Crystals of space group C2/m: density and density of states near the Fermi level

The table lists density and density of states near the Fermi level for 11 crystals of space group C2/m, calculated with PBEsol in Quantum ESPRESSO.

| crystal | density (g/cm³) | DOS within 0.2 eV of the Fermi level (states/eV per atom) |
|---|---|---|
| TaNbAl6 | 5.803 | 0.1 |
| RhRu | 12.620 | 1.1 |
| TiNb4N5 | 7.922 | 0.4 |
| RhRu2 | 12.598 | 0.9 |
| Al4CuRu | 5.454 | 0.2 |
| Cr2Mo2C3 | 7.649 | 0.7 |
| Ta3Nb2C5 | 11.948 | 0.3 |
| WMo2Si2Ge4 | 9.289 | 0.2 |
| W3Mo5 | 13.863 | 0.5 |
| NiAu | 15.540 | 1.2 |
| W2Mo3 | 14.097 | 0.5 |

Al4CuRu has the lowest density in the table, at 5.454 g/cm³. The highest density, 15.540 g/cm³, is found for NiAu. Crystals with a higher density tend to have a higher density of states near the Fermi level. The tendency does not hold in every case. Compare Ta3Nb2C5 and Cr2Mo2C3: the former has the higher density (11.948 g/cm³ against 7.649 g/cm³), but its density of states near the Fermi level is lower (0.3 states/eV per atom against 0.7 states/eV per atom).